# Films that contain silicon: surface energy relative to the bulk and H2, electron affinity and minimum direct gap

For 6 films that contain silicon we calculated the surface energy relative to the bulk and H2, electron affinity and minimum direct gap with PBE in VASP. The values are set out in the following table.

| crystal | crystal structure | film | surface energy against bulk and H2 (J/m²) | electron affinity (eV) | minimum direct gap (eV) |
|---|---|---|---|---|---|
| SiC(11-20) | wurtzite | 9.3 Å, H-capped | -0.036 | 2.21 | 2.87 |
| Si3Sn(10-10) | P-3m1 | 3.5 Å, H-capped | 0.130 | 3.57 | 1.13 |
| SiGe(001) | Pnma | 3.4 Å, H-capped | 0.173 | 3.41 | 1.43 |
| Si3Ge(100) | P2/m | 12.8 Å, H-capped | 0.176 | 3.82 | 1.00 |
| SiSn(100) | Pmm2 | 10.7 Å, H-capped | 0.201 | 3.69 | 0.84 |
| Si2Sn(010) | Imm2 | 18.6 Å, H-capped | 0.295 | 3.95 | 0.53 |

The minimum direct gap ranges from 0.53 eV for Si2Sn(010) to 2.87 eV for SiC(11-20). Crystals whose electron affinity is larger mostly show a smaller minimum direct gap. Si3Ge(100) and SiSn(100) are an exception: the electron affinity of Si3Ge(100) is larger (3.82 eV against 3.69 eV), but its minimum direct gap of 1.00 eV is larger than that of SiSn(100) (0.84 eV).